Calculations with PBE+D3(BJ) in VASP provided the band gap and formation energy of the 15 crystals that contain oxygen in the table. The mean atomic mass in the table is determined by the composition alone and is not an output of the calculations.

| crystal | mean atomic mass (u) | band gap (eV) | formation energy (eV/atom) |
|---|---|---|---|
| VOF3 (P2_1/c) | 24.79 | 3.3 | −2.5889 |
| PtO2 (CdI2 type) | 75.69 | 1.3 | −0.4624 |
| Ag2SO4 (Fddd) | 44.54 | 1.2 | −0.8951 |
| CeZrS2O2 (R3m) | 54.58 | 1.1 | −2.5427 |
| CuSO3 (P2_1/m) | 28.72 | 0.5 | −0.5860 |
| S3O4 (Pmmm) | 22.88 | 0.0 | −0.0276 |
| GaAgO2 (P4/mmm) | 52.40 | 0.0 | −0.7112 |
| HgBiO2 (P2_1/m) | 110.39 | 0.0 | −0.7963 |
| AgPO2 (P4mm) | 42.71 | 0.0 | −0.5598 |
| P2CO5 (Imm2) | 19.24 | 0.0 | −0.8489 |
| HgBiO2 (P6_3/mmc) | 110.39 | 0.0 | −0.6473 |
| Cd3Sn5O8 (P4mm) | 66.17 | 0.0 | −1.0395 |
| GaInO2 (P4mm) | 54.14 | 0.0 | −1.0463 |
| BaSnSeO2 (P4/mmm) | 73.40 | 0.0 | −1.5351 |
| CdSn5O6 (Pm) | 66.83 | 0.0 | −1.2669 |

With −0.0276 eV/atom, the formation energy of S3O4 is the highest in the set. With −2.5889 eV/atom, that of VOF3 is the lowest. In this set of crystals, the band gap does not follow the formation energy in any clear way. Although the formation energy of VOF3 (−2.5889 eV/atom) is close to that of CeZrS2O2 (−2.5427 eV/atom), their band gap differs markedly: 3.3 eV against 1.1 eV.